The net spin moment per atom and degree of spin polarisation near the Fermi level shown in the table for 9 crystals that contain oxygen are not measured but computed, using optB88-vdW as implemented in VASP 6.6.1. It should be kept in mind that the geometries come from a prior relaxation with PBEsol. While the other values are calculated, the mean atomic mass simply follows from the chemical formula of each crystal.

| crystal | structure | net moment per atom (μB) | degree of spin polarisation (%) | mean atomic mass (u) |
|---|---|---|---|---|
| Li2AlNiO4 | C2/m | 0.125 | 99.95 | 20 |
| YTiAl2O6 | P4/mmm | 0.100 | 99.80 | 29 |
| TiNbO4 | P-4m2 | 0.150 | 84.43 | 34 |
| Mn2CdGeO6 | P-3m1 | 0.674 | 11.54 | 39 |
| Sr2ZrRuO6 | I4/m | 0.200 | 94.84 | 46 |
| Sr2RuSnO6 | I4/m | 0.200 | 99.78 | 49 |
| Sr2HfRuO6 | I4/m | 0.200 | 95.16 | 55 |
| Ce2CuO4 | I4/mmm | 0.203 | 85.74 | 58 |
| RuPbO3 | cubic perovskite | 0.253 | 5.77 | 71 |

The net spin moment per atom ranges from 0.100 μB for YTiAl2O6 up to 0.674 μB for Mn2CdGeO6, so these two crystals mark the smallest and the largest net spin moment per atom in the table. The table suggests that the net spin moment per atom runs against the degree of spin polarisation near the Fermi level, so that a higher degree of spin polarisation near the Fermi level generally goes along with a smaller net spin moment per atom. Sr2ZrRuO6 and TiNbO4 run against this tendency. Sr2ZrRuO6 has the higher degree of spin polarisation near the Fermi level (94.84 % against 84.43 %), while its net spin moment per atom of 0.200 μB is larger than the 0.150 μB of TiNbO4.